Computed formation energy, volume per atom and density for crystals that contain strontium

For 7 crystals that contain strontium, the table gives the formation energy, volume per atom and density. These are calculated values, obtained with PET-MAD-S 1.6 in UPET.

```json
[
  {"crystal": "SrTa3C6", "structure": "R3m", "formation energy (eV/atom)": -0.02, "volume per atom (Å³)": 12.42, "density (g/cm³)": 9.39},
  {"crystal": "BaSr2Pt3Sb3", "structure": "R32", "formation energy (eV/atom)": -1.08, "volume per atom (Å³)": 28.13, "density (g/cm³)": 8.28},
  {"crystal": "Sr2Ag2SbAs", "structure": "P-6m2", "formation energy (eV/atom)": -0.89, "volume per atom (Å³)": 26.76, "density (g/cm³)": 6.08},
  {"crystal": "SrGeN2", "structure": "P4/nmm", "formation energy (eV/atom)": -0.58, "volume per atom (Å³)": 13.89, "density (g/cm³)": 5.63},
  {"crystal": "SrSnP", "structure": "P4/nmm", "formation energy (eV/atom)": -0.88, "volume per atom (Å³)": 28.60, "density (g/cm³)": 4.59},
  {"crystal": "SrAlSn", "structure": "P6_3/mmc", "formation energy (eV/atom)": -0.53, "volume per atom (Å³)": 29.00, "density (g/cm³)": 4.45},
  {"crystal": "Sr2N", "structure": "R-3m", "formation energy (eV/atom)": -0.70, "volume per atom (Å³)": 29.27, "density (g/cm³)": 3.58}
]
```

The density is highest for SrTa3C6, with 9.39 g/cm³, and lowest for Sr2N, with 3.58 g/cm³. As a rule, the density is lower where the volume per atom is larger, with some exceptions. Compare BaSr2Pt3Sb3 and SrGeN2. The volume per atom is larger for BaSr2Pt3Sb3 (28.13 Å³ against 13.89 Å³), but the density of BaSr2Pt3Sb3 is higher (8.28 g/cm³ against 5.63 g/cm³), contrary to the trend. BaSr2Pt3Sb3 has the larger volume per atom, yet it is the denser of the two. The reason is that its atoms are heavier on average: 140.34 u against 47.07 u for SrGeN2. With almost equal volume per atom (28.13 Å³ for BaSr2Pt3Sb3, 28.60 Å³ for SrSnP), these two still differ clearly in density: 8.28 g/cm³ against 4.59 g/cm³.